Crystals that contain platinum and their computed longitudinal speed of sound and mean nearest-neighbour distance

The values of longitudinal speed of sound and mean nearest-neighbour distance below were calculated, not measured. They cover 9 crystals that contain platinum and were obtained with SevenNet-l3i5 in SevenNet 0.13.0.

| crystal | longitudinal speed of sound (km/s) | mean nearest-neighbour distance (Å) |
|---|---|---|
| Sr2PtSO6 (C2/m) | 4.511 | 1.90 |
| VCo2PtSi2 (P2_1/m) | 5.484 | 2.35 |
| CoPdPt2Si4 (Pm) | 4.658 | 2.37 |
| Fe2Co3Pt3 (P4mm) | 4.772 | 2.51 |
| Pt4Si3Ge5 (P-43m) | 3.750 | 2.55 |
| ThLaPt4Si4 (Cmmm) | 4.138 | 2.61 |
| CoNiPt6 (P4/mmm) | 4.335 | 2.75 |
| Hf4ZnPt (C2/m) | 3.549 | 2.90 |
| MgHf4Pt (C2/m) | 3.371 | 2.93 |

- The mean nearest-neighbour distance ranges from 1.90 Å for Sr2PtSO6 to 2.93 Å for MgHf4Pt.
- Where the mean nearest-neighbour distance is larger, the longitudinal speed of sound is usually lower.
- One exception involves Fe2Co3Pt3 and Sr2PtSO6. Of the two, Fe2Co3Pt3 has the larger mean nearest-neighbour distance, 2.51 Å to 1.90 Å. Its longitudinal speed of sound, at 4.772 km/s, is higher than the 4.511 km/s of Sr2PtSO6.
- CoNiPt6 and Pt4Si3Ge5 are another exception. CoNiPt6 has the larger mean nearest-neighbour distance, at 2.75 Å against 2.55 Å. Yet its longitudinal speed of sound is higher, at 4.335 km/s against 3.750 km/s.
- Fe2Co3Pt3 and Pt4Si3Ge5 have nearly the same mean nearest-neighbour distance, 2.51 Å and 2.55 Å. Their longitudinal speed of sound differs clearly: 4.772 km/s against 3.750 km/s.

Whether all of these crystals can be made is not shown by the calculations. Some exist only on paper.